Calculated mean nearest-neighbour distance and net spin moment per atom for crystals of space group Cm that contain boron

Here are 9 crystals of space group Cm that contain boron with their mean nearest-neighbour distance and net spin moment per atom. These values come from PBE calculations run in VASP. The mean atomic mass isn't a calculated result. It follows directly from the chemical formula.

```
crystal    mean nearest-neighbour distance (Å)  mean atomic mass (u)  net moment per atom (μB)
Sc3FeBC3                                 1.883                    30                       0.1
FeCoNi2B4                                1.950                    34                       0.2
Fe3NiB4                                  1.964                    34                       0.2
Sc3MnBC3                                 1.894                    30                       0.2
FeNiB                                    2.117                    42                       0.7
FePtB                                    2.067                    87                       0.8
FePdB                                    2.139                    58                       0.8
MnFe2CoB2                                2.130                    41                       0.9
FeCoB                                    2.113                    42                       1.0
```

Looking down the columns, crystals with a larger net spin moment per atom usually also show a larger mean nearest-neighbour distance. Compare FeCoB with FePdB. Although FeCoB has the larger net spin moment per atom, 1.0 μB against 0.8 μB, its mean nearest-neighbour distance of 2.113 Å is smaller than that of FePdB, 2.139 Å. If you sort by net spin moment per atom, FeCoB comes out on top with 1.0 μB and Sc3FeBC3 at the bottom with 0.1 μB.